### Effective electron mass and band gap for a set of crystals of space group R-3m

Calculations with GPAW at the PBE level furnish the effective electron mass and band gap of the 9 crystals of space group R-3m collected in the following table. The mean atomic mass is not a result of the calculations but follows directly from the chemical formula.

<table>
<tr><th>crystal</th><th>electron mass (mₑ)</th><th>mean atomic mass (u)</th><th>band gap (eV)</th></tr>
<tr><td>Ti5SnN8</td><td>0.49</td><td>33.58</td><td>0.765</td></tr>
<tr><td>CaSnSe2</td><td>0.20</td><td>79.18</td><td>0.958</td></tr>
<tr><td>LiBiSe2</td><td>0.18</td><td>93.47</td><td>0.984</td></tr>
<tr><td>Zr5SnN8</td><td>0.42</td><td>49.06</td><td>1.214</td></tr>
<tr><td>Hf5SnN8</td><td>0.32</td><td>80.23</td><td>1.482</td></tr>
<tr><td>Ba2HgB2O6</td><td>0.40</td><td>53.90</td><td>1.555</td></tr>
<tr><td>ZrSi5N8</td><td>0.48</td><td>24.55</td><td>1.574</td></tr>
<tr><td>KLuS2</td><td>0.54</td><td>69.55</td><td>2.354</td></tr>
<tr><td>BaTa2Nb2O11</td><td>0.89</td><td>53.81</td><td>2.541</td></tr>
</table>

In most cases, the crystal with the higher mean atomic mass of a given pair is the one with the smaller effective electron mass. The tendency does not hold for KLuS2 and Zr5SnN8. Although the mean atomic mass of KLuS2 is higher (69.55 u as against 49.06 u), its effective electron mass of 0.54 mₑ is larger than the 0.42 mₑ of Zr5SnN8.

A similar departure is seen for BaTa2Nb2O11 relative to ZrSi5N8: with a mean atomic mass of 53.81 u against 24.55 u, BaTa2Nb2O11 has the higher value, and yet its effective electron mass is larger, 0.89 mₑ compared with 0.48 mₑ for ZrSi5N8. With mean atomic masses of 53.90 u and 53.81 u, Ba2HgB2O6 and BaTa2Nb2O11 are hardly distinguishable in this respect, yet the effective electron mass is 0.40 mₑ for the one and 0.89 mₑ for the other.

The band gaps obtained with PBE are, as a rule, smaller than those found by experiment.